Mean nearest-neighbour distance, Debye temperature and shear modulus across crystals of two elements

Listed are 9 crystals of two elements with their mean nearest-neighbour distance, Debye temperature and shear modulus, as calculated with optB88-vdW in SIESTA 5.4.2.

```json
[
  {"crystal": "IrO2", "structure": "I4_1/amd", "mean nearest-neighbour distance (Å)": 1.989, "elastic Debye temperature (K)": 389, "shear modulus (GPa)": 73},
  {"crystal": "GaF3", "structure": "R-3c", "mean nearest-neighbour distance (Å)": 1.927, "elastic Debye temperature (K)": 472, "shear modulus (GPa)": 48},
  {"crystal": "Mg2Si", "structure": "antifluorite", "mean nearest-neighbour distance (Å)": 2.766, "elastic Debye temperature (K)": 582, "shear modulus (GPa)": 48},
  {"crystal": "Mg2Ge", "structure": "antifluorite", "mean nearest-neighbour distance (Å)": 2.781, "elastic Debye temperature (K)": 445, "shear modulus (GPa)": 44},
  {"crystal": "AlSb", "structure": "zinc blende", "mean nearest-neighbour distance (Å)": 2.710, "elastic Debye temperature (K)": 282, "shear modulus (GPa)": 29},
  {"crystal": "TaTe4", "structure": "P4/mcc", "mean nearest-neighbour distance (Å)": 2.934, "elastic Debye temperature (K)": 186, "shear modulus (GPa)": 23},
  {"crystal": "HgTe", "structure": "P3_121", "mean nearest-neighbour distance (Å)": 2.816, "elastic Debye temperature (K)": 153, "shear modulus (GPa)": 18},
  {"crystal": "SrO", "structure": "zinc blende", "mean nearest-neighbour distance (Å)": 2.423, "elastic Debye temperature (K)": 211, "shear modulus (GPa)": 12},
  {"crystal": "HgTe", "structure": "zinc blende", "mean nearest-neighbour distance (Å)": 2.835, "elastic Debye temperature (K)": 126, "shear modulus (GPa)": 12}
]
```

A higher Debye temperature generally goes with a higher shear modulus in this set. One exception is GaF3 compared with IrO2: its Debye temperature is higher (472 K against 389 K), but its shear modulus is lower (48 GPa against 73 GPa). The 3 crystals that contain tellurium have a mean shear modulus of 18 GPa, the others one of 42 GPa.